## A survey of lattice parameter c, volume per atom and maximum atomic spin moment in crystals of space group P4_2/mcm that contain fluorine

Calculations with PBE+U in VASP 6.6.1 supplied the lattice parameter c, volume per atom and maximum atomic spin moment for the 10 crystals of space group P4_2/mcm that contain fluorine listed here.

```
crystal,c (Å),volume per atom (Å³),max. spin moment of an atom (μB)
CsVF6,10.60,20.59,0.00
KVF6,9.93,16.76,0.00
VHgF6,8.81,13.33,0.99
TaMnF6,8.49,13.09,4.67
TaFeF6,8.48,12.74,3.75
YMnF6,7.96,12.43,3.83
YCoF6,8.23,12.26,3.29
YNiF6,8.45,12.24,2.35
LuNiF6,8.26,11.71,2.35
VFeF6,8.08,11.14,4.42
```

Broadly speaking, maximum atomic spin moment and lattice parameter c move in opposite directions in this table. The trend fails for TaMnF6 against YCoF6: TaMnF6 leads in maximum atomic spin moment (4.67 μB against 3.29 μB), but its lattice parameter c is larger (8.49 Å against 8.23 Å). The 4 crystals that contain vanadium have a mean maximum atomic spin moment of 1.35 μB, the others one of 3.37 μB.